The table below lists the formation energy and net spin moment per atom of 7 crystals of three elements, as calculated with PBE in the unnamed plane-wave code.

| crystal | structure | formation energy (eV/atom) | net moment per atom (μB) |
|---|---|---|---|
| Fe3RuN | C2 | 0.216 | 1.329 |
| NiCu2Ru | Cm | 0.189 | 0.144 |
| Fe2Ni9Pt | P-3m1 | -0.071 | 0.975 |
| FeNiCl4 | Cmmm | -0.660 | 0.386 |
| Fe2WB3 | C2/m | -0.299 | 0.502 |
| VNCl | Cmmm | -0.594 | 0.176 |
| Mn3SnP | R-3m | 0.028 | 0.000 |

In these data the net spin moment per atom shows no consistent dependence on the formation energy. The net spin moment per atom is largest for Fe3RuN, with 1.329 μB, and smallest for Mn3SnP, with 0.000 μB. Averaged over the 4 crystals that contain iron, the net spin moment per atom is 0.798 μB. For the remaining crystals the average is 0.107 μB.